The table holds the distance to the site's neighbours and density of states near the Fermi level of 8 palladium-doped crystals that contain platinum. All values are my own calculations with PBEsol, run in VASP.

```
crystal	crystal structure	defect	mean distance to neighbours (Å)	DOS within 0.4 eV of the Fermi level (states/eV per atom)
FeNi6Pt	P4/mmm	Pd-doped, cell of 32 atoms	2.544	1.2
Al2Pt	antifluorite	Pd-doped, cell of 24 atoms	2.558	0.4
Cu3Pt	Cu3Au type	Pd-doped, cell of 32 atoms	2.633	0.4
Hg4Pt	Im-3m	Pd-doped, cell of 25 atoms	2.694	0.2
PtIr7	Cmmm	Pd-doped, cell of 32 atoms	2.721	1.0
AlPt3	P4/mbm	Pd-doped, cell of 32 atoms	2.722	0.5
In2Pt	antifluorite	Pd-doped, cell of 24 atoms	2.752	0.4
PtRu	R-3m	Pd-doped, +1% biaxial strain in the (0001) plane, cell of 32 atoms	2.762	1.3
```

The distance to the site's neighbours ranges from 2.544 Å for Pd-doped FeNi6Pt to 2.762 Å for Pd-doped PtRu. In this set the density of states near the Fermi level does not follow the distance to the site's neighbours in any clear way. Pd-doped PtIr7 and Pd-doped AlPt3 are almost equal in distance to the site's neighbours, at 2.721 Å and 2.722 Å. Their densities of states near the Fermi level, 1.0 states/eV per atom and 0.5 states/eV per atom, are not.